For 6 crystals of space group P3m1 that contain sulfur, the band gaps were computed with PBEsol+SOC. The program used was GPAW. The table summarises the results. It should be mentioned that the crystal structures were taken from an earlier relaxation with PBEsol. The column of mean atomic masses requires no calculation of this kind, since it is determined by the formula alone.

| crystal | mean atomic mass (u) | band gap (eV) |
|---|---|---|
| Cd2SeS | 84.0 | 0.54 |
| Cd4SeS3 | 78.1 | 0.56 |
| Zn2SeS | 60.4 | 1.34 |
| Zn4SeS3 | 54.6 | 1.45 |
| MgZnSeS | 50.2 | 1.72 |
| Mg2SeS | 39.9 | 2.62 |

There is no exception here: the sequence by band gap is the sequence by mean atomic mass read backwards.